Each row gives one of 6 point defects in crystals that contain magnesium. The columns hold the maximum shift of a host atom and maximum gap near the Fermi level, as calculated with PBEsol in GPAW 26.7.0.

```
crystal     crystal structure                               defect  max. shift of a host atom (Å)  max. gap near the Fermi level (eV)
MgAl2Se2S2             I4_1md    Al interstitial, cell of 29 atoms                          1.731                                 0.3
Mg4TeSeS2                Cmmm         Se vacancy, cell of 31 atoms                          0.141                                 0.7
LiMgAs           half-Heusler    Li interstitial, cell of 25 atoms                          0.096                                 1.1
MgZn2TeSe2             Cmc2_1         Te vacancy, cell of 23 atoms                          1.165                                 1.2
RbMgHBr2                 Pmmm         Mg vacancy, cell of 29 atoms                          2.578                                 3.4
MgCdF4                 P4/mmm  Cd-on-Mg antisite, cell of 24 atoms                          0.104                                 3.5
```

No clear link between maximum gap near the Fermi level and maximum shift of a host atom appears here.